I calculated the density and mean nearest-neighbour distance of 15 crystals that contain titanium with revPBE, using SIESTA, and collected the results in the table below. The mean atomic mass follows from the chemical formula alone, so it is not a computed result. Whether each of these crystals can be made is not something these calculations can tell. A few exist only on paper.

```
crystal	structure	mean atomic mass (u)	density (g/cm³)	mean nearest-neighbour distance (Å)
TiO2	Fd-3m	27	1.77	1.8252
Ti3NbO8	P6_3mc	30	4.12	1.9687
SrTiO3	P6_3/mmc	37	4.72	2.1170
Ti3NbSi4	Pmmm	44	4.74	2.6151
BaTiO3	R3m	47	5.59	2.0558
Ba2ZrTiO6	Amm2	51	5.74	2.1499
TiZn	CsCl type	57	5.96	2.7359
Ba2Ti3PbO9	P3m1	51	6.23	2.0426
PbTiO3	P4mm	61	6.89	2.0076
PbTiO3	R32	61	7.06	2.0806
PbTiO3	R3m	61	7.59	2.0108
ZrHfTiPb3O9	P3m1	72	8.36	2.1151
HfTiW2O8	Cmm2	60	8.46	1.9995
HfTi2Pb3O9	Cmmm	69	8.57	2.1320
TiIrO3	R3c	58	8.59	1.9999
```

The mean nearest-neighbour distance is largest for TiZn, at 2.7359 Å, and smallest for TiO2, at 1.8252 Å. Across this table, the mean nearest-neighbour distance shows no clear dependence on the mean atomic mass. With mean atomic mass values of 57 u and 58 u, TiZn and TiIrO3 are almost alike in this respect. Their mean nearest-neighbour distance values, 2.7359 Å and 1.9999 Å, are not.